Listed below are 6 crystals of space group I4/m with their band gap, minimum optical phonon frequency and volume per atom. These are calculated values, obtained with PBE in SIESTA.

| crystal | band gap (eV) | min. optical phonon at Γ (cm⁻¹) | volume per atom (Å³) |
|---|---|---|---|
| Sr2ZrHfO6 | 3.74 | -72.8 | 14.1 |
| Ca2TiSnO6 | 2.79 | -139.2 | 12.3 |
| TiSnPb2O6 | 2.02 | -55.4 | 13.3 |
| Sr2TiNbO6 | 0.00 | 27.6 | 12.8 |
| Ba4Sr | 0.00 | 62.0 | 55.5 |
| Na4PtO4 | 0.00 | 137.5 | 13.9 |

Of the crystals in the table, Na4PtO4 has the highest minimum optical phonon frequency, at 137.5 cm⁻¹, and Ca2TiSnO6 has the lowest minimum optical phonon frequency, at -139.2 cm⁻¹. Crystals with a larger band gap tend, on the whole, to have a lower minimum optical phonon frequency. This does not hold for Sr2ZrHfO6 and Ca2TiSnO6. The band gap of Sr2ZrHfO6 is larger, at 3.74 eV against 2.79 eV, but its minimum optical phonon frequency is higher, at -72.8 cm⁻¹ against -139.2 cm⁻¹. The mean minimum optical phonon frequency is -55.7 cm⁻¹ for the 3 crystals that contain titanium, against 42.2 cm⁻¹ for the rest. Where the table gives a phonon frequency below zero, this represents an imaginary frequency. The corresponding structure is therefore not stable in this form.